Computed values of effective hole mass and band gap for crystals of space group Pm that contain tellurium

Calculations with PBEsol, run in GPAW, provide the effective hole mass and band gap of the 6 crystals of space group Pm that contain tellurium listed below. The crystal structures used in these calculations had previously been relaxed with PBE. Unlike the other columns, the mean atomic mass is determined by the formula alone and was not calculated.

```
crystal        mean atomic mass (u)  hole mass (mₑ)  band gap (eV)
Mg4Zn4TeSe7                    64.9           0.452          0.923
Mg4Zn4Te5Se3                   77.1           0.355          1.062
Mg4Zn4Te7Se                    83.2           0.307          1.037
Sc2BiSbTe4Se2                 108.9           0.291          0.367
ScBiSb2Te4Se2                 116.6           0.394          0.705
NbSbTe5                       121.8           0.406          0.536
```

Within this set, the effective hole mass does not follow the band gap in any recognizable way. Of all the entries, Mg4Zn4TeSe7 shows the largest effective hole mass (0.452 mₑ) and Sc2BiSbTe4Se2 the smallest (0.291 mₑ).